**Crystals that contain silver: calculated effective hole mass, band gap, mean nearest-neighbour distance and effective electron mass**

The table lists the effective hole mass, band gap, mean nearest-neighbour distance and effective electron mass of 11 crystals that contain silver. We calculate all values with LAK in VASP.

| crystal | structure | hole mass (mₑ) | band gap (eV) | mean nearest-neighbour distance (Å) | electron mass (mₑ) |
|---|---|---|---|---|---|
| Cs2AgSbI6 | Fm-3m | 0.34 | 0.74 | 3.3043 | 0.21 |
| Cs2AgSbBr6 | Fm-3m | 0.39 | 1.38 | 3.0662 | 0.29 |
| Cs2AgSbCl6 | Fm-3m | 0.45 | 1.94 | 2.9015 | 0.38 |
| Li2Al3AgTe6 | P31m | 0.40 | 0.87 | 2.7997 | 0.33 |
| Cs2AgAsCl6 | Fm-3m | 0.45 | 1.75 | 2.7875 | 0.37 |
| InAgSeS | I2_12_12_1 | 0.41 | 0.95 | 2.5710 | 0.14 |
| NaAgS | I4/mmm | 1.20 | 2.19 | 2.5084 | 0.46 |
| GaAgSeS | I2_12_12_1 | 0.55 | 1.52 | 2.4283 | 0.17 |
| AlAgSeS | I2_12_12_1 | 1.16 | 2.36 | 2.4016 | 0.23 |
| NaAgO | I4/mmm | 2.87 | 1.54 | 2.1824 | 0.58 |
| GaAgO2 | R-3m | 0.94 | 1.18 | 2.0500 | 0.34 |

Cs2AgSbI6 has the largest mean nearest-neighbour distance in the table (3.3043 Å), and GaAgO2 has the smallest mean nearest-neighbour distance (2.0500 Å). The effective hole mass and the mean nearest-neighbour distance run in opposite directions: where the effective hole mass is larger, the mean nearest-neighbour distance is usually smaller. One exception is NaAgS: its effective hole mass is larger than that of GaAgO2 (1.20 mₑ against 0.94 mₑ), yet its mean nearest-neighbour distance is larger (2.5084 Å against 2.0500 Å). The series Cs2AgSbCl6 2.9015 Å, Cs2AgSbBr6 3.0662 Å, Cs2AgSbI6 3.3043 Å differs in one element only, taken down a group, and shows a mean nearest-neighbour distance that rises throughout.